All of the numbers in the following table come from calculations with HSE06+BSE, run in VASP 6.6.1. They give the onset of strong absorption, reflectance at 589 nm and energy of the first bright exciton of 8 crystals that contain oxygen. It is important to know that the atomic positions and cell shapes came from an earlier relaxation with HSE06.

```
crystal	onset of absorption above 10 per μm (eV)	reflectance at 589 nm (%)	first bright exciton (eV)
BaTiO3 (P4mm)	3.29	18.02	3.4
LiNbO3 (P4mm)	3.47	13.95	3.6
KNbO3 (R3m)	4.02	16.20	4.1
AlCuO2 (P6_3/mmc)	3.36	17.81	3.6
Mg5ZnO6 (P-6m2)	3.65	8.21	3.8
Sc2Ge2O7 (C2/m)	5.52	11.17	5.5
TiO2 (I4_1/amd)	3.53	19.20	3.7
NaNbO3 (P4mm)	3.36	16.32	3.5
```

There is a clear trend between the onset of strong absorption and the energy of the first bright exciton. On the whole, the crystals with a higher onset of strong absorption also show a higher energy of the first bright exciton.